Table of maximum shift of a host atom and defect formation energy for cobalt interstitials in crystals that contain cobalt

We calculated the maximum shift of a host atom and defect formation energy of 10 cobalt interstitials in crystals that contain cobalt with PET-OMat-S, using UPET. The table collects the results.

| crystal | crystal structure | defect | max. shift of a host atom (Å) | defect formation energy (eV) |
|---|---|---|---|---|
| HfCoSi | Imm2 | Co interstitial, −0.75% biaxial strain in the (110) plane, cell of 25 atoms | 0.14 | −1.8 |
| CoIrSi4 | P4/mmm | Co interstitial, cell of 25 atoms | 0.10 | −0.6 |
| CoCuSi4 | R-3m | Co interstitial, cell of 25 atoms | 2.33 | −0.6 |
| CoNiSi4 | R-3m | Co interstitial, cell of 25 atoms | 0.09 | −0.2 |
| CoNi3Si8 | Pm-3m | Co interstitial, cell of 25 atoms | 2.65 | −0.1 |
| CoAu5Sn6 | P-3m1 | Co interstitial, cell of 37 atoms | 0.19 | 0.0 |
| CoSi2 | I4/mmm | Co interstitial, −1.2% biaxial strain in the (001) plane, cell of 25 atoms | 0.10 | 0.3 |
| Co3S4 | Fd-3m | Co interstitial, cell of 29 atoms | 0.39 | 0.4 |
| Zr4Co4BiSb3 | P-43m | Co interstitial, cell of 25 atoms | 0.08 | 1.5 |
| Co | fcc | Co interstitial, cell of 28 atoms | 0.96 | 4.6 |

No clear link between the defect formation energy and the maximum shift of a host atom shows up in these rows. The defect formation energy ranges from −1.8 eV for the Co interstitial in HfCoSi up to 4.6 eV for the Co interstitial in Co. Of the crystals here, 6 contain silicon. The defect formation energy averages −0.5 eV among them and 1.6 eV among the rest.